**Effective hole mass and band gap in a set of crystals of space group Pm**

Here I report calculated effective hole mass and band gap for 13 crystals of space group Pm. All values come from PBE calculations carried out in VASP. All structures were relaxed with PBEsol prior to the calculations reported here.

| crystal | hole mass (mₑ) | band gap (eV) |
|---|---|---|
| Zr2HfSiO8 | 2.106 | 2.83 |
| AlGaAsP | 0.245 | 1.17 |
| Li4Cd2GeSnS8 | 0.786 | 2.20 |
| Al6Sb3As2P | 0.229 | 0.60 |
| Al5B3N8 | 0.939 | 3.86 |
| GaIn2BN4 | 0.279 | 0.76 |
| YAlGa2N4 | 1.732 | 1.34 |
| HfSiSn2O8 | 1.736 | 1.99 |
| GaInSeS | 0.446 | 0.83 |
| Sc2GaBN4 | 1.210 | 1.86 |
| ZnCd3Te2Se2 | 0.184 | 0.49 |
| ZnCd3Se2S2 | 0.271 | 0.75 |
| Si2GeSnO8 | 1.415 | 2.37 |

In general, the effective hole mass is larger where the band gap is larger, although the trend is not strict. Compare Al5B3N8 and HfSiSn2O8. The band gap of Al5B3N8 is larger (3.86 eV against 1.99 eV), but its effective hole mass is smaller (0.939 mₑ against 1.736 mₑ), contrary to the tendency. The 3 crystals that contain silicon have a mean effective hole mass of 1.752 mₑ, against 0.632 mₑ for the rest.